Below are 8 copper-doped crystals with their distance to the site's neighbours, substitution energy and change in volume per atom, as calculated using the unnamed plane-wave code with PBEsol.

\begin{tabular}{lrrrrr}
\hline
crystal & crystal structure & defect & mean distance to neighbours (Å) & substitution energy (eV) & change in volume (\%) \\
\hline
ZrHfTi2S8 & Pm & Cu-doped, cell of 24 atoms & 2.6076 & 4.98 & 0.799 \\
TiCo2 & cubic Laves & Cu-doped, cell of 24 atoms & 2.3458 & 0.64 & 0.691 \\
V3Co & Pm-3n & Cu-doped, cell of 32 atoms & 2.5969 & 1.07 & 0.487 \\
WSi2 & P6\_222 & Cu-doped, cell of 27 atoms & 2.5944 & 0.15 & 0.143 \\
Ti2MnFeO6 & R3 & Cu-doped, cell of 40 atoms & 2.1810 & 1.21 & -0.203 \\
Al2GaCo3 & P4/mmm & Cu-doped, cell of 24 atoms & 2.4533 & 0.92 & -0.638 \\
ZnGaAu & P-62m & Cu-doped, cell of 27 atoms & 2.5692 & 0.23 & -1.874 \\
CdTe & wurtzite & Cu-doped, cell of 36 atoms & 2.5664 & 1.21 & -2.003 \\
\hline
\end{tabular}

Change in volume per atom and substitution energy do not appear to be related in any clear way here. For the 3 entries that contain titanium, the mean substitution energy comes to 2.28 eV. For the rest it is 0.72 eV.

For these neutral defects, the energies assume exchange of atoms with the pure elements.